**Worked example: the change in volume per atom and distance to the site's neighbours of point defects in crystals that contain niobium**

For 7 point defects in crystals that contain niobium, the change in volume per atom and distance to the site's neighbours were computed with PBE. The program used was VASP. The table summarises the results.

| crystal | crystal structure | defect | change in volume (%) | mean distance to neighbours (Å) |
|---|---|---|---|---|
| KNbO3 | R3m | 8.33% Cl | 8.2 | 2.58 |
| Nb2CN | Imm2 | 25% S | 5.4 | 2.39 |
| YNbO4 | C2/c | 12.5% N | 1.1 | 1.98 |
| NbVN2 | P-6m2 | 11.1% Zr | 0.8 | 2.26 |
| Ta3NbO10 | Pm | 5% N | 0.4 | 1.95 |
| ZrNbO4 | P-4m2 | Hf-doped, cell of 24 atoms | −0.3 | 2.06 |
| Ba3SrNb2O9 | P-3m1 | W-doped, cell of 30 atoms | −1.1 | 1.91 |

In most cases, a crystal whose distance to the site's neighbours is larger also has a change in volume per atom that is larger. The trend does not hold for NbVN2 with 11.1% Zr and YNbO4 with 12.5% N. Although the distance to the site's neighbours of NbVN2 with 11.1% Zr is larger (2.26 Å compared with 1.98 Å), its change in volume per atom of 0.8 % is smaller than the 1.1 % of YNbO4 with 12.5% N.